Calculations with PBE, carried out in GPAW, provide the volume per atom and Fermi velocity of the 14 crystals of space group P3m1 listed below.

| crystal | volume per atom (Å³) | mean Fermi velocity (×10⁵ m/s) |
|---|---|---|
| TiSiSnC | 18.2 | 1.9 |
| RuWC2 | 12.4 | 3.0 |
| ZrWGe | 18.9 | 3.6 |
| TaVMo | 15.9 | 3.7 |
| ScInBiN | 22.6 | 4.1 |
| InCuAuSb | 21.4 | 9.5 |
| TaNbMo | 17.3 | 4.8 |
| TaSiC2 | 12.4 | 3.2 |
| GaCuS2 | 19.7 | 2.3 |
| TiGeSnC | 18.9 | 2.7 |
| Cd2SbCl | 34.0 | 4.2 |
| TaSnPbC | 22.1 | 4.4 |
| ZrHgSbN | 26.9 | 2.7 |
| VGaGeC | 16.1 | 2.9 |

At 9.5 ×10⁵ m/s, the Fermi velocity of InCuAuSb is the highest in this set. That of TiSiSnC, at 1.9 ×10⁵ m/s, is the lowest. No clear relation between Fermi velocity and volume per atom is apparent in this table. Averaged over the 3 crystals that contain antimony, the Fermi velocity is 5.5 ×10⁵ m/s. For the others, the average is 3.3 ×10⁵ m/s.

Volumes calculated with PBE tend to be slightly larger than measured ones, so the densities are slightly too low. These results do not indicate whether each crystal can actually be made, and some of the crystals exist only on paper.